Table: Debye temperature, elastic constant C44 and elastic constant C11 for crystals of space group P4/mmm

Below are 9 crystals of space group P4/mmm with their Debye temperature, elastic constant C44 and elastic constant C11, as calculated in UPET with PET-OMat-S.

| crystal | elastic Debye temperature (K) | C44 (GPa) | C11 (GPa) |
|---|---|---|---|
| ScAl2InN4 | 763.91 | 170.1 | 418.2 |
| TiTaC2 | 653.84 | 158.4 | 524.1 |
| ZrNiSi2 | 417.78 | 63.6 | 178.6 |
| FeNi6Sb | 414.08 | 92.9 | 257.9 |
| Nb2MnFe | 389.27 | 59.9 | 302.4 |
| CoPt | 348.96 | 117.9 | 347.7 |
| Nb5WMo4 | 308.26 | 39.9 | 336.0 |
| Ta2NbMo3 | 286.28 | 41.4 | 343.8 |
| Mn4In5Ni | 270.39 | 50.2 | 112.6 |

ScAl2InN4 comes out with the highest Debye temperature, at 763.91 K, while Mn4In5Ni has the lowest Debye temperature, at 270.39 K. On the whole, the elastic constant C44 and the Debye temperature go up together: a higher elastic constant C44 tends to come with a higher Debye temperature. The trend breaks for CoPt and ZrNiSi2. CoPt has an elastic constant C44 of 117.9 GPa and ZrNiSi2 one of 63.6 GPa, yet the Debye temperature is 348.96 K for CoPt and 417.78 K for ZrNiSi2, so lower for CoPt. Likewise, Mn4In5Ni has the higher elastic constant C44 when set against Nb5WMo4 (50.2 GPa and 39.9 GPa), yet its Debye temperature is lower, with 270.39 K for Mn4In5Ni and 308.26 K for Nb5WMo4. The 3 crystals that contain niobium have a mean Debye temperature of 327.94 K, the others one of 478.16 K.